Calculations with HSE06 in VASP yield the minimum direct gaps for 15 crystals that contain oxygen. These values make up the table. The calculations start from structures relaxed with another method, PBE. The mean atomic mass is not a result of the calculations. It follows directly from the formula. A calculation of this kind does not prove that a crystal can be made. Some of the crystals here exist only on paper.

| crystal | minimum direct gap (eV) | mean atomic mass (u) |
|---|---|---|
| Cs2BiAsO4 (C2) | 3.42 | 76.7 |
| La2LuTaO7 (Cmmm) | 4.41 | 67.8 |
| SrHfO3 (cubic perovskite) | 5.63 | 62.8 |
| RhAgO2 (R-3m) | 2.46 | 60.7 |
| PbTiO3 (P4/mbm) | 2.78 | 60.6 |
| LaYO3 (P3m1) | 6.01 | 55.2 |
| Zr2HfO6 (P-3m1) | 5.28 | 50.8 |
| BaTiSO2 (Pm) | 2.81 | 49.9 |
| GaInSnO5 (P2/m) | 2.92 | 47.9 |
| LaAlO3 (P3m1) | 3.99 | 42.8 |
| Li2TiWO6 (Pmm2) | 3.20 | 34.2 |
| LiNbO3 (R3m) | 5.09 | 29.6 |
| TiO2 (Pa-3) | 3.10 | 26.6 |
| TiSiO4 (Pmn2_1) | 3.17 | 23.3 |
| TiSi3O8 (P3) | 6.06 | 21.7 |

At 6.06 eV, the minimum direct gap of TiSi3O8 is the largest in the table. At the other end stands RhAgO2, with 2.46 eV. No clear trend links the mean atomic mass to the minimum direct gap here. LaYO3 and TiSi3O8 match closely in minimum direct gap, at 6.01 eV and 6.06 eV respectively. Their mean atomic masses, 55.2 u and 21.7 u, do not.